Calculated degree of spin polarisation near the Fermi level, mean nearest-neighbour distance and maximum atomic spin moment of crystals that contain copper

We calculated the degree of spin polarisation near the Fermi level, mean nearest-neighbour distance and maximum atomic spin moment of 6 crystals that contain copper. The method was LDA, and the program was the unnamed code. The results are in the table. The mean atomic mass in the table followed directly from each formula.

```
crystal   structure  degree of spin polarisation (%)  mean nearest-neighbour distance (Å)  mean atomic mass (u)  max. spin moment of an atom (μB)
In2CoCu      P4/mmm                            19.89                                2.666                  88.0                             0.554
CoCuAg2      P4/mmm                            67.58                                2.659                  84.6                             1.631
CoNiCu2        P4mm                            48.81                                2.413                  61.2                             1.491
Co4Ni3Cu       Pmmm                            71.87                                2.397                  59.4                             1.623
SrGdCuO4       I4mm                             0.09                                2.032                  53.2                             6.752
SrEuCuO4       I4mm                            80.59                                2.032                  52.4                             6.044
```

The largest maximum atomic spin moment belonged to SrGdCuO4. It came to 6.752 μB. The smallest belonged to In2CoCu, at 0.554 μB. We saw a tendency in the table. Where the mean nearest-neighbour distance was larger, the maximum atomic spin moment was mostly smaller. Compare CoCuAg2 with CoNiCu2. The mean nearest-neighbour distance of CoCuAg2 was 2.659 Å, that of CoNiCu2 was 2.413 Å. The maximum atomic spin moment came to 1.631 μB and 1.491 μB. So the maximum atomic spin moment of CoCuAg2 was larger, against the tendency.